# Calculated volume per atom, density and effective electron mass of crystals of space group Cm

We report here the volume per atom, density and effective electron mass of 13 crystals of space group Cm. Each value comes from a PBE calculation run in the unnamed code.

<table>
<tr><th>crystal</th><th>volume per atom (Å³)</th><th>density (g/cm³)</th><th>electron mass (mₑ)</th></tr>
<tr><td>Sc2GeSnTe5</td><td>30.924</td><td>5.48</td><td>0.7</td></tr>
<tr><td>Mg2ZnCdS4</td><td>23.056</td><td>3.19</td><td>0.2</td></tr>
<tr><td>Cs2SnI3BrCl2</td><td>43.301</td><td>3.90</td><td>0.4</td></tr>
<tr><td>Y2TaNO8</td><td>12.776</td><td>5.42</td><td>1.7</td></tr>
<tr><td>Al2SiGeO7</td><td>10.780</td><td>3.73</td><td>0.4</td></tr>
<tr><td>Sc2Ga2InN5</td><td>11.232</td><td>6.12</td><td>0.2</td></tr>
<tr><td>Mg5ZnAl3GaO12</td><td>10.970</td><td>3.64</td><td>0.3</td></tr>
<tr><td>Mg2Al3InO8</td><td>10.731</td><td>4.12</td><td>0.3</td></tr>
<tr><td>Zn2Al3GaO8</td><td>10.279</td><td>4.72</td><td>0.3</td></tr>
<tr><td>Mg3Zn2HgSe2S4</td><td>23.813</td><td>4.01</td><td>0.2</td></tr>
<tr><td>Sc2SiGeO7</td><td>12.288</td><td>3.72</td><td>2.4</td></tr>
<tr><td>MgZn4CdO6</td><td>12.974</td><td>5.27</td><td>0.2</td></tr>
<tr><td>ScAl2Ga2InN6</td><td>12.451</td><td>4.86</td><td>0.2</td></tr>
</table>

- At the upper end of the density column stands Sc2Ga2InN5 with 6.12 g/cm³. At the lower end stands Mg2ZnCdS4 with 3.19 g/cm³.
- Comparing the density with the volume per atom across the table reveals no consistent pattern.
- Mean atomic mass divided by volume per atom gives the density. When these are expressed in u and Å³, the result times 1.6605 is the density in g/cm³.
- A similar density does not imply a similar volume per atom here. For Sc2GeSnTe5 the density is 5.48 g/cm³ and the volume per atom 30.924 Å³, for Y2TaNO8 the density is 5.42 g/cm³ and the volume per atom 12.776 Å³.